Crystals of space group P4mm: band gap and elastic constant C13

Here we compare 12 crystals of space group P4mm. For each, the table gives the band gap and elastic constant C13. These were calculated with PBE, using VASP 6.6.1.

| crystal | band gap (eV) | C13 (GPa) |
|---|---|---|
| KNaHI | 3.48 | 5 |
| KNaLi2Se2 | 2.14 | 18 |
| BaCa2AsP | 1.65 | 21 |
| SrHfSb2Te2 | 0.00 | 24 |
| BaCd2AsP | 0.34 | 25 |
| NaTi2BiO6 | 2.42 | 47 |
| Ca2ZrTiO6 | 3.03 | 72 |
| Hf2CdAg | 0.00 | 83 |
| Ti2ZnPd | 0.00 | 115 |
| ZnAl3FeNi3 | 0.00 | 134 |
| AlNiAgPt | 0.00 | 137 |
| Al3NiRhIr | 0.00 | 172 |

- A larger band gap usually means a lower elastic constant C13 in this table. The link is a tendency, not an exact one.
- Ca2ZrTiO6 and BaCa2AsP do not fit the tendency. Ca2ZrTiO6 has a larger band gap (3.03 eV, against 1.65 eV for BaCa2AsP). Its elastic constant C13 is higher all the same (72 GPa, against 21 GPa).
- The range of the elastic constant C13 runs from 5 GPa for KNaHI to 172 GPa for Al3NiRhIr.